# Crystals of space group Cm: mean nearest-neighbour distances

This report covers 16 crystals of space group Cm. Their mean nearest-neighbour distances were obtained from PBE calculations carried out with GPAW 26.7.0. The mean atomic mass is not a calculated property here. It is taken straight from the composition given by the formula.

```
crystal       mean nearest-neighbour distance (Å)  mean atomic mass (u)
GeBi3                                      2.9254                 174.9
La2Ga3Ir2Sb3                               2.6608                 123.7
Zn3Cd5Te8                                  2.7415                 111.2
GaIn3Sb2As2                                2.6697                 100.9
TaMoAs4                                    2.6054                  96.1
Ga3SbAs2                                   2.5269                  80.1
Ta4Nb4P3C5                                 2.3019                  78.0
Mg3Cd3Se4S2                                2.5408                  65.8
K2Na3Ag3Se4                                2.7729                  65.6
V5P4Br4                                    2.4011                  53.7
SiGe5C4                                    1.9361                  43.9
NbSi3Ge2C2                                 2.0609                  43.3
Si5GeSnC3                                  2.0293                  36.8
Si5Ge4C5                                   1.9175                  35.1
Si6GeC                                     2.1552                  31.6
AlB2N3                                     1.5432                  15.1
```

The largest mean nearest-neighbour distance belongs to GeBi3 (2.9254 Å), the smallest mean nearest-neighbour distance to AlB2N3 (1.5432 Å). A higher mean atomic mass is usually found in the crystals with a larger mean nearest-neighbour distance, although not in every case.

Compare K2Na3Ag3Se4 with TaMoAs4. Although K2Na3Ag3Se4 has a larger mean nearest-neighbour distance (2.7729 Å versus 2.6054 Å), its mean atomic mass is lower (65.6 u versus 96.1 u). We see the same kind of deviation for Si6GeC relative to SiGe5C4. Its mean nearest-neighbour distance is larger (2.1552 Å, compared with 1.9361 Å for SiGe5C4), and still its mean atomic mass is lower, at 31.6 u as opposed to 43.9 u.